### Worked example: bulk modulus, formation energy and band gap of crystals that contain selenium

The values in the table are not measured but calculated: bulk modulus, formation energy and band gap for 8 crystals that contain selenium, obtained with HSE06 in VASP.

```
crystal             bulk modulus (GPa)  formation energy (eV/atom)  band gap (eV)
ZrSiSe4 (I4_1/amd)                72.4                       -0.89           1.59
Ga4Si2SeS (I-4)                   66.8                       -0.31           1.92
Cd2SeS (I-42d)                    55.2                       -0.75           1.77
AlCd2AgSe4 (I-42m)                53.2                       -0.77           1.86
Cd4TeSeS2 (I-4)                   51.7                       -0.69           1.67
Mg2InAgSe4 (I-42m)                49.0                       -0.99           2.23
CaMgInAgSe4 (I-4)                 42.4                       -1.11           2.31
Ca2InAgSe4 (I-42m)                38.2                       -1.23           2.32
```

- Crystals with a higher bulk modulus mostly have a smaller band gap.
- A case that runs against it is Ga4Si2SeS, whose bulk modulus of 66.8 GPa exceeds the 51.7 GPa of Cd4TeSeS2, while its band gap of 1.92 eV is larger than the value for Cd4TeSeS2, 1.67 eV.
- Looking down the bulk modulus column, the largest value belongs to ZrSiSe4 (72.4 GPa) and the smallest to Ca2InAgSe4 (38.2 GPa).
- Splitting the table helps: the 3 crystals that contain indium average 43.2 GPa in bulk modulus, while the others average 59.9 GPa.